Listed below are 7 crystals of space group P4/mmm that contain carbon together with their transverse speed of sound and lattice parameter a. Each value is the result of a rev-vdW-DF2 calculation performed in CP2K 2026.2.

\begin{tabular}{lrr}
\hline
crystal & transverse speed of sound (km/s) & a (Å) \\
\hline
ZrTiC2 & 5.407 & 3.2165 \\
HfTaC2 & 4.002 & 3.2010 \\
ZrNbCN & 4.926 & 3.2363 \\
TiNbCN & 5.417 & 3.0939 \\
HfNbCN & 4.128 & 3.2058 \\
HfNbC2 & 4.448 & 3.2246 \\
TiAlC2 & 5.185 & 3.0412 \\
\hline
\end{tabular}

No clear relation between the transverse speed of sound and the lattice parameter a can be seen in this table. The sequence TiNbCN 3.0939 Å, ZrNbCN 3.2363 Å, HfNbCN 3.2058 Å replaces one element by the next heavier member of its group. The lattice parameter a neither rises nor falls consistently along it. For the 3 crystals that contain titanium, the lattice parameter a averages 3.1172 Å. The corresponding figure for the other crystals is 3.2169 Å.